The following table reports calculated mean nearest-neighbour distance and electron affinity for 18 sheets that contain sulfur. The calculations were made with PBE+D3(BJ), and VASP was used throughout.

| crystal | form | mean nearest-neighbour distance (Å) | electron affinity (eV) |
|---|---|---|---|
| Hf3Se2S4 | 2 layers | 2.558 | 5.1 |
| Mo2TeS3 | 2 layers | 2.451 | 4.8 |
| MoTeS | single layer | 2.503 | 3.9 |
| HfTiSe2S2 | single layer | 2.496 | 5.4 |
| Sb2S2O | single layer | 2.419 | 4.1 |
| TaWS4 | single layer | 2.427 | 5.6 |
| TiS2 | 3 layers | 2.410 | 6.1 |
| PtS2 | 5 layers | 2.390 | 4.9 |
| Sb6Te8S | 2 layers | 2.981 | 4.3 |
| WMoS4 | 4 layers | 2.403 | 4.3 |
| Zr2PtSnS8 | single layer | 2.472 | 5.4 |
| BiSbS3 | 3 layers | 2.735 | 5.2 |
| Bi4Se3S3 | single layer | 2.812 | 5.1 |
| HfSeS | turned 180°, S over S | 2.582 | 5.0 |
| ZrHfS4 | 4 layers | 2.540 | 5.3 |
| GaInSeS | single layer | 2.512 | 4.5 |
| ReSeS | single layer | 2.445 | 3.9 |
| ZrHf2TiS8 | 2 layers | 2.493 | 5.6 |

The mean nearest-neighbour distance and the electron affinity do not appear to be related in any systematic way here. Of the crystals listed, 3 contain titanium. Their mean electron affinity is 5.7 eV, compared with 4.8 eV for the others.